# Overview of the calculated surface energy and minimum direct gap of films that contain barium

The surface energy and minimum direct gap reported here for 6 films that contain barium are calculated values. They were obtained with FLEUR, using PBE.

```json
[
  {"crystal": "BaMg2P2(11-20)", "crystal structure": "P-3m1", "film": "13.2 Å", "surface energy (J/m²)": 0.72, "minimum direct gap (eV)": 1.59},
  {"crystal": "BaCdSbF(100)", "crystal structure": "P4/nmm", "film": "9.3 Å", "surface energy (J/m²)": 0.45, "minimum direct gap (eV)": 0.83},
  {"crystal": "Ba2AgSb(110)", "crystal structure": "Heusler", "film": "14.8 Å", "surface energy (J/m²)": 0.42, "minimum direct gap (eV)": 0.47},
  {"crystal": "BaS(001)", "crystal structure": "rock salt", "film": "12.9 Å", "surface energy (J/m²)": 0.31, "minimum direct gap (eV)": 2.17},
  {"crystal": "BaSrH4(101)", "crystal structure": "P4/mmm", "film": "3.5 Å", "surface energy (J/m²)": 0.30, "minimum direct gap (eV)": 2.73},
  {"crystal": "BaF2(111)", "crystal structure": "fluorite", "film": "18.0 Å", "surface energy (J/m²)": 0.28, "minimum direct gap (eV)": 6.25}
]
```

Where the surface energy is higher, the minimum direct gap is mostly smaller. An exception to this trend is BaMg2P2(11-20): its surface energy is higher than that of Ba2AgSb(110) (0.72 J/m² vs 0.42 J/m²), yet its minimum direct gap is larger (1.59 eV vs 0.47 eV). With 6.25 eV, BaF2(111) has the largest minimum direct gap of all crystals in the table, whereas the minimum direct gap of Ba2AgSb(110) is smallest, at 0.47 eV.